# Computed density and mean nearest-neighbour distance for a set of crystals that contain silicon

Here we compare 12 crystals that contain silicon in terms of their density and mean nearest-neighbour distance. The values were computed with BLYP, using Quantum ESPRESSO.

| crystal | structure | density (g/cm³) | mean nearest-neighbour distance (Å) |
|---|---|---|---|
| TiPtSi2 | P4/mmm | 8.17 | 2.73 |
| TiIrSi2 | P4/mmm | 8.42 | 2.70 |
| TiNiSi2 | P4/mmm | 4.97 | 2.65 |
| FeRu2Si | Heusler | 8.78 | 2.60 |
| Ti2IrSi2 | P4/mbm | 7.42 | 2.51 |
| Ti2PtSi2 | P4/mbm | 7.40 | 2.50 |
| Si3C | P-4m2 | 2.57 | 2.10 |
| SiC | zinc blende | 3.09 | 1.91 |
| SnSiO4 | Cmmm | 5.56 | 1.87 |
| LaNbSiGeO8 | I-4m2 | 4.86 | 1.82 |
| LaNbSi2O8 | I-4m2 | 4.60 | 1.77 |
| SiC3 | P-4m2 | 3.19 | 1.72 |

Of the crystals in the table, FeRu2Si has the highest density, at 8.78 g/cm³, and Si3C the lowest, at 2.57 g/cm³. On the whole, the density is higher in crystals whose mean nearest-neighbour distance is larger, although not in every case. A counterexample is provided by Si3C and LaNbSiGeO8. With a mean nearest-neighbour distance of 2.10 Å, Si3C lies above LaNbSiGeO8 at 1.82 Å, but its density, at 2.57 g/cm³, is lower than the 4.86 g/cm³ found for LaNbSiGeO8. The same kind of deviation appears for TiPtSi2 relative to FeRu2Si. Here TiPtSi2 has the larger mean nearest-neighbour distance, 2.73 Å against 2.60 Å, and yet a density of 8.17 g/cm³, which is lower than the value of 8.78 g/cm³ for FeRu2Si. The 3 crystals that contain carbon have a mean density of 2.95 g/cm³, the others one of 6.69 g/cm³.